Results for point defects in crystals that contain strontium: maximum atomic spin moment and change in volume per atom

The table below lists the maximum atomic spin moment and change in volume per atom of 8 point defects in crystals that contain strontium, calculated with PBEsol in the unnamed code.

| crystal | crystal structure | defect | max. spin moment of an atom (μB) | change in volume (%) |
|---|---|---|---|---|
| Sr3MnN3 | P6_3/m | P-doped, cell of 28 atoms | 1.0 | 4.96 |
| SrTiO3 | cubic perovskite | 12.5% Gd | 6.4 | 4.23 |
| SrSiO3 | C2/c | Ga-doped, cell of 30 atoms | 0.2 | 1.70 |
| Sr2Ni2SiGe | Pmm2 | 12.5% Fe | 1.8 | 0.32 |
| SrCuO2 | P4/mmm | Fe-doped, cell of 32 atoms | 2.5 | 0.18 |
| Sr2GeO4 | Ama2 | La-doped, cell of 28 atoms | 0.2 | 0.06 |
| SrO2 | Cmcm | Na-doped, cell of 48 atoms | 0.1 | -0.40 |
| BaSrTi2O6 | R3m | Fe-doped, cell of 40 atoms | 2.9 | -1.13 |

The largest change in volume per atom in the table belongs to P-doped Sr3MnN3 (4.96 %), the smallest to Fe-doped BaSrTi2O6 (-1.13 %). The change in volume per atom and the maximum atomic spin moment do not appear to be related in any systematic way here.